The table lists c-axis product of resistivity and mean free path and formation energy for 10 crystals of two elements. We compute all values with rev-vdW-DF2 in VASP.

| crystal | structure | c-axis product of resistivity and mean free path (×10⁻¹⁶ Ω m²) | formation energy (eV/atom) |
|---|---|---|---|
| TaS2 | R-3m | 110.043 | −1.18 |
| TaP | WC type | 40.642 | −0.96 |
| HfTe2 | CdI2 type | 96.483 | −0.82 |
| MnS2 | R-3m | 155.359 | −0.67 |
| TaAs | WC type | 47.323 | −0.54 |
| RhTe2 | CdI2 type | 19.169 | −0.38 |
| NiTe2 | CdI2 type | 12.597 | −0.24 |
| IrTe2 | CdI2 type | 19.611 | −0.23 |
| CoTe2 | CdI2 type | 27.066 | −0.22 |
| FeSe | NiAs type | 6.960 | −0.12 |

The c-axis product of resistivity and mean free path is largest for MnS2 (155.359 ×10⁻¹⁶ Ω m²) and smallest for FeSe (6.960 ×10⁻¹⁶ Ω m²). The c-axis product of resistivity and mean free path and the formation energy tend to move in opposite directions: a larger c-axis product of resistivity and mean free path usually comes with a lower formation energy. Not every pair follows the pattern. For MnS2 and TaP, the c-axis products of resistivity and mean free path are 155.359 ×10⁻¹⁶ Ω m² and 40.642 ×10⁻¹⁶ Ω m², so MnS2 has the larger c-axis product of resistivity and mean free path, yet the formation energies are −0.67 eV/atom and −0.96 eV/atom, and the formation energy of MnS2 is the higher one. We follow one element down its group while the rest stays fixed: CoTe2 27.066 ×10⁻¹⁶ Ω m², RhTe2 19.169 ×10⁻¹⁶ Ω m², IrTe2 19.611 ×10⁻¹⁶ Ω m². The c-axis product of resistivity and mean free path shows no steady trend.